**Calculated band gaps of crystals that contain phosphorus**

The table lists the band gaps of 8 crystals that contain phosphorus, calculated with PBEsol in GPAW with local orbitals. All values refer to crystal structures that had been relaxed with HSE06 in an earlier step. The mean atomic mass is included for reference. It is derived from the formula rather than from the calculations.

| crystal | structure | mean atomic mass (u) | band gap (eV) |
|---|---|---|---|
| ZnSnAsP | P-4 | 72.50 | 0.3 |
| ZnSnAsP | I2_12_12_1 | 72.50 | 0.3 |
| ZnIn2SnP4 | Amm2 | 67.20 | 0.0 |
| ZnIn2SnP4 | I-42m | 67.20 | 0.6 |
| ZnGeP2 | I-42d | 49.99 | 1.2 |
| MgGeP2 | I-42d | 39.72 | 1.4 |
| Mg2AsP7 | P1 | 34.04 | 0.4 |
| InPF6 | R-3 | 32.47 | 4.9 |

Mean atomic mass and band gap are negatively correlated in this set: crystals whose mean atomic mass is higher mostly have a smaller band gap. ZnGeP2 and Mg2AsP7 run counter to this tendency. With 49.99 u, ZnGeP2 has a higher mean atomic mass than Mg2AsP7 with 34.04 u, but a larger band gap: 1.2 eV compared with 0.4 eV. Among these crystals, InPF6 has the largest band gap (4.9 eV) and ZnIn2SnP4 (Amm2) the smallest band gap (0.0 eV).